Calculations with rev-vdW-DF2 in VASP gave the density and mean nearest-neighbour distance shown here for 11 elemental crystals.

| crystal | structure | density (g/cm³) | mean nearest-neighbour distance (Å) |
|---|---|---|---|
| C | Fmmm | 2.3 | 1.423 |
| Se | R-3m | 5.1 | 2.194 |
| P | Pm-3m | 3.5 | 2.447 |
| Se | P3_121 | 5.2 | 2.459 |
| Si | I4_1/amd | 3.0 | 2.491 |
| Ge | R-3m | 5.1 | 2.504 |
| Si | Pm-3m | 2.9 | 2.535 |
| Cu | P6_3/mmc | 9.0 | 2.548 |
| As | R-3m | 5.7 | 2.558 |
| Sn | P6_3/mmc | 5.5 | 2.856 |
| Ta | bcc | 16.7 | 2.857 |

Where the density is higher, the mean nearest-neighbour distance is mostly larger as well. An exception is Se (R-3m): its density is higher than that of Si (Pm-3m) (5.1 g/cm³ against 2.9 g/cm³), but its mean nearest-neighbour distance is smaller (2.194 Å against 2.535 Å). C has the smallest mean nearest-neighbour distance in the table, at 1.423 Å. The largest mean nearest-neighbour distance, 2.857 Å, is found for Ta.